# Results for elemental crystals: volume per atom and density

The table lists the volume per atom and density of 8 elemental crystals, calculated with LAK in VASP.

```
crystal  structure  volume per atom (Å³)  density (g/cm³)
Se           Pm-3m                 23.42             5.60
As           Pm-3m                 20.38             6.11
Zr             bcc                 24.60             6.16
In          I4/mmm                 29.04             6.57
Sb             bcc                 29.06             6.96
Sb             hcp                 28.93             6.99
Cu             fcc                 12.18             8.66
Os             fcc                 14.34            22.03
```

Sorting by the density did not bring the volume per atom into any clear order here. For each crystal, the mean atomic mass in u was divided by the volume per atom in Å³, and the quotient was multiplied by 1.6605 to express density in g/cm³. The highest density in the table belonged to Os (22.03 g/cm³), the lowest to Se (5.60 g/cm³).